Here are the maximum shift of a host atom, defect formation energy and outward shift of the neighbours I got for 9 point defects in crystals that contain nickel. All values were calculated in VASP with PBEsol.

\begin{tabular}{lrrrrr}
\hline
crystal & crystal structure & defect & max. shift of a host atom (Å) & defect formation energy (eV) & mean outward shift of neighbours (Å) \\
\hline
NiSbS & P2\_13 & S-on-Sb antisite, cell of 24 atoms & 0.19 & 0.580 & -0.188 \\
Ta3Ni2Si & Fd-3m & Si vacancy, cell of 23 atoms & 0.06 & 4.061 & -0.040 \\
TiNi4Mo & F-43m & Ti vacancy, cell of 23 atoms & 0.22 & 3.466 & -0.038 \\
Al3NiRh2 & P-3m1 & Al vacancy (8-fold site), cell of 35 atoms & 0.04 & 2.426 & -0.003 \\
Ni4CuAgSn2 & R-3m & Cu vacancy, cell of 31 atoms & 0.04 & 1.106 & 0.020 \\
Al4CoNiRu2 & R-3m & Ni-on-Co antisite, cell of 32 atoms & 0.03 & -0.157 & 0.024 \\
VNiSi & half-Heusler & Ni-on-Si antisite, cell of 24 atoms & 0.09 & 0.916 & 0.092 \\
Ta2CoNiSi2 & R3m & Ni-on-Si antisite (next to 3 Co and 1 Ni), cell of 24 atoms & 0.10 & 0.391 & 0.092 \\
NiSe & R3m & Se-on-Ni antisite, cell of 30 atoms & 0.25 & 1.767 & 0.142 \\
\hline
\end{tabular}

The maximum shift of a host atom ranged from 0.03 Å for the Ni-on-Co antisite in Al4CoNiRu2 up to 0.25 Å for the Se-on-Ni antisite in NiSe. Across these crystals, knowing the maximum shift of a host atom told little about the defect formation energy. The defects were neutral, and their energies were for atoms exchanged with the pure elements.